Computed maximum atomic spin moment, gap between filled and empty levels and change in volume per atom for point defects in crystals that contain fluorine

For 8 point defects in crystals that contain fluorine I have computed the maximum atomic spin moment, gap between filled and empty levels and change in volume per atom with PBE, using VASP 6.6.1. The results are collected in the table below.

| crystal | crystal structure | defect | max. spin moment of an atom (μB) | gap between filled and empty levels (eV) | change in volume (%) |
|---|---|---|---|---|---|
| MnCoF4 | Cmm2 | Cl-doped, cell of 24 atoms | 4.558 | 0.3 | 3.88 |
| MnF2 | P4_2/mnm | Cr-doped, cell of 24 atoms | 4.546 | 0.8 | -0.42 |
| LuF3 | P-3m1 | Zr-doped, +1.2% biaxial strain in the (0001) plane, cell of 36 atoms | 0.766 | 0.0 | 0.07 |
| CsCdF3 | R-3m | 14.3% Au, +3% biaxial strain in the (111) plane | 0.593 | 0.7 | 0.64 |
| RhF3 | R-3c | 4.17% O | 0.358 | 0.4 | -0.30 |
| Na3Ag2F5 | Immm | 10% O | 0.266 | 0.1 | -1.77 |
| BaCaF4 | R-3m | Na-doped, cell of 24 atoms | 0.175 | 0.0 | -3.47 |
| MgZnF4 | Cmmm | Li-doped, cell of 24 atoms | 0.105 | 0.0 | -1.79 |

Looking down the table, I see that the crystals with a larger maximum atomic spin moment mostly show a larger change in volume per atom too. A counterexample: Cr-doped MnF2 (maximum atomic spin moment 4.546 μB, change in volume per atom -0.42 %) and CsCdF3 with 14.3% Au (maximum atomic spin moment 0.593 μB, change in volume per atom 0.64 %). The maximum atomic spin moment of Cr-doped MnF2 is larger, yet its change in volume per atom is smaller. With a maximum atomic spin moment of 4.558 μB, Cl-doped MnCoF4 is very close to Cr-doped MnF2 at 4.546 μB. The change in volume per atom, on the other hand, is 3.88 % for Cl-doped MnCoF4 and -0.42 % for Cr-doped MnF2.